## Table of minimum direct gap and effective electron mass for crystals that contain zinc

The following table collects the calculated minimum direct gap and effective electron mass of 14 crystals that contain zinc. The calculations were carried out in SIESTA at the PBE level. All calculations use structures relaxed beforehand with PBEsol. The mean atomic mass given in the table is not a result of the calculations but follows directly from the chemical formula.

| crystal | structure | minimum direct gap (eV) | mean atomic mass (u) | electron mass (mₑ) |
|---|---|---|---|---|
| MgZn4O5 | I-4 | 1.377 | 37 | 0.203 |
| Mg6ZnO7 | C2/m | 4.104 | 23 | 0.331 |
| MgSc4ZnO8 | F-43m | 3.694 | 28 | 0.581 |
| Sc2Zn2CdO6 | R3m | 1.528 | 39 | 0.335 |
| MgZnIn4O8 | F-43m | 1.717 | 48 | 0.210 |
| LiZnPO4 | Pnma | 4.465 | 24 | 0.446 |
| ZnSiO3 | Imm2 | 2.693 | 28 | 0.331 |
| Cs3ZnCl5 | I4/mcm | 4.657 | 71 | 0.420 |
| Zn3Hg2SeS4 | R3m | 0.762 | 80 | 0.098 |
| Zn3PbS4 | R3m | 1.243 | 66 | 0.657 |
| ZnHgS2 | P2 | 0.772 | 83 | 0.126 |
| ZnCd3F8 | Cmmm | 3.101 | 46 | 0.426 |
| ZnPdP4 | Pc | 0.849 | 49 | 0.293 |
| MgZnHF3 | Cmcm | 5.604 | 25 | 0.929 |

A larger effective electron mass goes, as a rule, with a larger minimum direct gap. Of Zn3PbS4 and Mg6ZnO7, it is Zn3PbS4 that has the larger effective electron mass (0.657 mₑ, against 0.331 mₑ for Mg6ZnO7). Its minimum direct gap, however, is smaller: 1.243 eV against 4.104 eV. The minimum direct gap ranges from 0.762 eV for Zn3Hg2SeS4 to 5.604 eV for MgZnHF3. With almost equal effective electron mass, at 0.331 mₑ for Mg6ZnO7 and 0.335 mₑ for Sc2Zn2CdO6, the two crystals differ distinctly in minimum direct gap, at 4.104 eV and 1.528 eV respectively. The 3 crystals that contain sulfur have a mean minimum direct gap of 0.926 eV. For the remaining crystals the mean is 3.072 eV.